### Minimum direct gap and volume per atom of crystals that contain zirconium

This entry collects calculated values of the minimum direct gap and volume per atom for 7 crystals that contain zirconium. All calculations were carried out in VASP at the MS2 level.

| crystal | structure | minimum direct gap (eV) | volume per atom (Å³) |
|---|---|---|---|
| ZrHfO4 | P-4m2 | 4.69 | 11.1 |
| ZrO2 | P4_2/mnm | 3.92 | 12.9 |
| PbZrO3 | cubic perovskite | 2.43 | 14.2 |
| Ba2ZrPbO6 | I4/m | 2.42 | 15.2 |
| ZrPtSn | half-Heusler | 1.69 | 21.2 |
| ZrPdSn | half-Heusler | 1.07 | 21.1 |
| ZrC | zinc blende | 0.63 | 16.3 |

The minimum direct gap and the volume per atom tend to move in opposite directions: where the minimum direct gap is larger, the volume per atom is mostly smaller. An exception is ZrPtSn compared with ZrC: its minimum direct gap is larger, 1.69 eV against 0.63 eV, yet its volume per atom, 21.2 Å³, is larger than the 16.3 Å³ of ZrC.

A mean minimum direct gap of 3.37 eV is found for the 4 entries that contain oxygen, compared with 1.13 eV for the rest of the table. The minimum direct gap ranges from 0.63 eV for ZrC to 4.69 eV for ZrHfO4.